# Degree of spin polarisation near the Fermi level and maximum atomic spin moment calculated for crystals that contain sulfur

The following table reports calculated degree of spin polarisation near the Fermi level and maximum atomic spin moment for 8 crystals that contain sulfur, obtained with PBEsol in CP2K. All calculations were performed on structures that had previously been relaxed with rev-vdW-DF2.

| crystal | structure | degree of spin polarisation (%) | max. spin moment of an atom (μB) |
|---|---|---|---|
| VPtS4 | P-3m1 | 71.1 | 1.431 |
| ZrTiVS6 | P3m1 | 58.0 | 1.333 |
| ZrNbVS6 | P3m1 | 34.5 | 1.335 |
| VWS4 | P-6m2 | 34.4 | 0.772 |
| VReTe2S2 | P-6m2 | 23.4 | 0.950 |
| VReSe2S2 | P-6m2 | 21.8 | 0.932 |
| NbReSe2S2 | P-6m2 | 17.4 | 0.319 |
| ReWS4 | P-6m2 | 6.6 | 0.157 |

In general, the degree of spin polarisation near the Fermi level increases with the maximum atomic spin moment, so that a larger maximum atomic spin moment mostly goes along with a higher degree of spin polarisation near the Fermi level. For ZrNbVS6 and ZrTiVS6 the trend is reversed: ZrNbVS6 has the larger maximum atomic spin moment of the two (1.335 μB against 1.333 μB), while its degree of spin polarisation near the Fermi level is lower (34.5 % against 58.0 %).